The table below lists the volume per atom, elastic constant C12, formation energy and density of 18 crystals that contain aluminium. All values were calculated with PET-MAD-S 1.6 in UPET.

| crystal | volume per atom (Å³) | C12 (GPa) | formation energy (eV/atom) | density (g/cm³) |
|---|---|---|---|---|
| Y2ScAlN4 (R3m) | 12.213 | 124.53 | −1.7620 | 5.2 |
| AlWN2 (R-3m) | 9.090 | 197.49 | −0.7712 | 10.9 |
| Zr2HfAl2N5 (R-3m) | 10.600 | 136.84 | −1.6137 | 7.6 |
| Al2GaP3 (I-4m2) | 20.432 | 27.35 | −0.6647 | 2.9 |
| Al3Cu3N2F6 (P-4m2) | 10.303 | 87.35 | −1.8822 | 4.8 |
| TaAl6W (P4/mmm) | 15.206 | 133.87 | −0.2938 | 7.2 |
| ScAl5Ga2N8 (P-42m) | 11.139 | 147.70 | −1.3940 | 4.0 |
| Al4Sb3As (R3m) | 27.847 | 34.78 | −0.3203 | 4.1 |
| TiAl2Ag (P-6m2) | 16.305 | 65.07 | −0.1798 | 5.3 |
| Al2InAs2P (I-4m2) | 23.775 | 27.31 | −0.5477 | 4.1 |
| AlGa2SbP2 (I-4m2) | 22.996 | 25.73 | −0.4372 | 4.2 |
| Al4CuMo (I4/mmm) | 17.479 | 79.63 | −0.1418 | 4.2 |
| Na8Al3InPb4 (P-6m2) | 28.181 | 35.47 | −0.0772 | 4.5 |
| Ti2Al10W3Mo (P4mm) | 15.228 | 175.90 | −0.2064 | 6.9 |
| HfTiAl4 (F-43m) | 16.401 | 43.09 | −0.4385 | 5.6 |
| Al3AsN2 (P3m1) | 13.630 | 74.75 | −0.9034 | 3.7 |
| ScAlAs2 (P-4m2) | 25.648 | 30.90 | −0.7860 | 3.6 |
| Al8Bi4AsP3 (R3m) | 26.301 | 34.33 | −0.2272 | 4.8 |

Crystals with a larger volume per atom tend to have a lower elastic constant C12, though the trend has exceptions. Compare Na8Al3InPb4 with AlGa2SbP2. The volume per atom is 28.181 Å³ for Na8Al3InPb4 and 22.996 Å³ for AlGa2SbP2, so Na8Al3InPb4 has the larger volume per atom. Even so, its elastic constant C12 is higher: 35.47 GPa against 25.73 GPa. A further case is Ti2Al10W3Mo compared with Al3Cu3N2F6: Ti2Al10W3Mo has a larger volume per atom, 15.228 Å³ against 10.303 Å³, but an elastic constant C12 that is higher, 175.90 GPa against 87.35 GPa. The elastic constant C12 spans a range from 25.73 GPa for AlGa2SbP2 up to 197.49 GPa for AlWN2, which mark the lowest and highest values in the set.